## Crystals that contain magnesium: calculated minimum direct gaps

Listed below are 14 crystals that contain magnesium together with their minimum direct gaps, as calculated with LDA in SIESTA. Before these calculations, all structures were relaxed with PBE. The mean atomic mass column needs no calculation, since it is fixed by the formula of each crystal.

| crystal | minimum direct gap (eV) | mean atomic mass (u) |
|---|---|---|
| MgZrO3 (R3c) | 4.6 | 32.7 |
| MgZnGa4O8 (F-43m) | 2.7 | 35.5 |
| MgSnAs2 (I-42d) | 0.3 | 73.2 |
| Mg2Zn3O5 (R-3m) | 1.8 | 32.5 |
| Mg2ScGa3O8 (Cm) | 2.4 | 30.8 |
| MgCd2GeO4 (Amm2) | 0.5 | 48.2 |
| Mg2Cd3HgTe6 (Cm) | 0.7 | 112.7 |
| MgZnGe2O6 (Pmc2_1) | 2.1 | 33.1 |
| MgZnCd2Te4 (Cm) | 0.9 | 103.1 |
| MgCd2SnO4 (Amm2) | 0.8 | 54.0 |
| MgZnSi2O6 (Pmc2_1) | 4.5 | 24.2 |
| Mg2Zn2CdO5 (R3m) | 0.6 | 37.2 |
| MgZn2O3 (Cm) | 1.5 | 33.8 |
| MgZnO2 (R-3m) | 2.8 | 30.4 |

- The minimum direct gap and the mean atomic mass broadly run against each other: where the minimum direct gap is larger, the mean atomic mass is usually lower.
- Compare MgZnGa4O8 with Mg2Zn3O5. Although MgZnGa4O8 has the larger minimum direct gap (2.7 eV versus 1.8 eV), its mean atomic mass of 35.5 u is higher than that of Mg2Zn3O5, which is 32.5 u.
- Another case is MgZnCd2Te4 compared with MgCd2GeO4. Although MgZnCd2Te4 has a larger minimum direct gap (0.9 eV versus 0.5 eV), its mean atomic mass (103.1 u) is higher than that of MgCd2GeO4 (48.2 u).
- Of the crystals in the table, MgZrO3 has the largest minimum direct gap, at 4.6 eV, and MgSnAs2 the smallest, at 0.3 eV.
- The 5 crystals that contain cadmium have a mean minimum direct gap of 0.7 eV, the others one of 2.5 eV.